A table of distance to the site's neighbours, density of states near the Fermi level and change in volume per atom for point defects in crystals that contain germanium

Using the unnamed code with r2SCAN, I calculated the distance to the site's neighbours, density of states near the Fermi level and change in volume per atom of 12 point defects in crystals that contain germanium, and these are the values.

| crystal | crystal structure | defect | mean distance to neighbours (Å) | DOS within 0.4 eV of the Fermi level (states/eV per atom) | change in volume (%) |
|---|---|---|---|---|---|
| FeCo2Ge | Heusler | Sb-doped, cell of 32 atoms | 2.542 | 0.31 | 2.17 |
| Ac4LiHgGe2 | R-3m | 25% Ba | 3.454 | 0.72 | 1.80 |
| NiPd2PtGe4 | Pm | 25% As | 2.555 | 0.35 | 1.73 |
| Ti4Co7Ge6 | Im-3m | 8.33% Sb | 2.477 | 0.78 | 1.73 |
| Ni2Ge | P6_3/mmc | Pt-doped, cell of 36 atoms | 2.659 | 0.55 | 1.44 |
| WSiGe | Cmmm | 8.33% Sn | 2.735 | 0.16 | 1.37 |
| Ti3GeC2 | P6_3/mmc | Sb-doped, cell of 48 atoms | 2.956 | 0.31 | 1.01 |
| Ge2Sn | P3m1 | As-doped, cell of 24 atoms | 2.634 | 0.11 | 1.00 |
| ThNi2Ge2 | I4/mmm | 5.56% Sb, +0.75% biaxial strain in the (001) plane | 2.592 | 0.60 | 0.79 |
| Si3Ge4Sn | Cm | Al-doped, cell of 32 atoms | 2.486 | 0.10 | 0.52 |
| PdPt3Si2Ge2 | Pm | Ga-doped, cell of 32 atoms | 2.675 | 0.24 | 0.19 |
| Si4Ge3C | P-43m | P-doped, cell of 64 atoms | 2.327 | 0.08 | -0.41 |

Broadly, the change in volume per atom rises with the density of states near the Fermi level across the table, though not in every case. This does not hold for ThNi2Ge2 with 5.56% Sb and Sb-doped FeCo2Ge. With 0.60 states/eV per atom against 0.31 states/eV per atom, ThNi2Ge2 with 5.56% Sb has the higher density of states near the Fermi level, yet its change in volume per atom is smaller: 0.79 % against 2.17 %. The highest density of states near the Fermi level I found is that of Ti4Co7Ge6 with 8.33% Sb (0.78 states/eV per atom). The lowest density of states near the Fermi level is that of P-doped Si4Ge3C (0.08 states/eV per atom). The mean density of states near the Fermi level is 0.14 states/eV per atom for the 4 crystals that contain silicon and 0.47 states/eV per atom for the remaining ones.